### Computed formation energy, minimum direct gap and volume per atom for crystals of space group P-4m2

Below are 10 crystals of space group P-4m2. Their formation energy, minimum direct gap and volume per atom were calculated with r2SCAN. The program was the unnamed code. Not every crystal here has been made. These calculations cannot tell which ones can be. Some are known only from calculations.

| crystal | formation energy (eV/atom) | minimum direct gap (eV) | volume per atom (Å³) |
|---|---|---|---|
| AlBP2 | -0.339 | 1.042 | 15.89 |
| MgZn2PbTe4 | -0.564 | 1.756 | 34.05 |
| ZnPbS2 | -0.620 | 1.937 | 26.43 |
| ZrTiCo2As2 | -0.874 | 1.490 | 15.37 |
| Sc3AgAs2Se2 | -1.131 | 1.662 | 27.89 |
| Zr2HfTiS8 | -1.457 | 0.585 | 20.12 |
| NbGaO4 | -2.455 | 2.677 | 10.24 |
| ZrSiO4 | -2.775 | 3.309 | 10.34 |
| LuNbO4 | -3.222 | 2.359 | 11.18 |
| Zr2HfTiO8 | -3.561 | 2.724 | 10.89 |

MgZn2PbTe4 has the largest volume per atom, with 34.05 Å³. NbGaO4 has the smallest, with 10.24 Å³. As a rule, a larger volume per atom goes with a higher formation energy in this table. Compare Sc3AgAs2Se2 with AlBP2. Sc3AgAs2Se2 has a volume per atom of 27.89 Å³, AlBP2 one of 15.89 Å³. Still, Sc3AgAs2Se2 has a lower formation energy, with -1.131 eV/atom against -0.339 eV/atom.